### Elastic constant C11, band gap and Debye temperature for a set of crystals of four elements

Listed are 11 crystals of four elements together with their elastic constant C11, band gap and Debye temperature. The values were calculated in VASP 6.6.1 with PBEsol.

```
crystal     structure  C11 (GPa)  band gap (eV)  elastic Debye temperature (K)
NaLaZr2O6      P4/mmm        312           3.10                         530.18
Sc2AlInN4       P-4m2        253           1.75                         463.39
Al5GaP2N4        P31m        245           0.92                         658.29
AlGaCO         P6_3mc        322           0.71                         654.12
Cd3Hg3Se5S       P3m1         73           0.00                         161.65
Ag2HgSnSe4      I-42m         63           0.00                         160.00
BaNaNb2O6      P4/mmm        326           0.00                         608.92
AlGa2As2N       I-4m2        163           0.00                         383.19
Ba2MnTeO6       Fm-3m        148           0.00                         334.22
LiAgSnN2        P-4m2        187           0.00                         353.87
In4SbAs2P        P3m1         86           0.00                         225.15
```

- The highest Debye temperature in the table belongs to Al5GaP2N4 (658.29 K), the lowest to Ag2HgSnSe4 (160.00 K).
- Taken as a whole, the data suggest that a higher Debye temperature is usually accompanied by a higher elastic constant C11.
- One departure from this pattern concerns Al5GaP2N4 and NaLaZr2O6. The Debye temperature of Al5GaP2N4 is higher (658.29 K against 530.18 K), while its elastic constant C11 is lower (245 GPa against 312 GPa).
- For the subset of 3 crystals that contain gallium, the average Debye temperature amounts to 565.20 K, whereas the other crystals give an average of 354.67 K.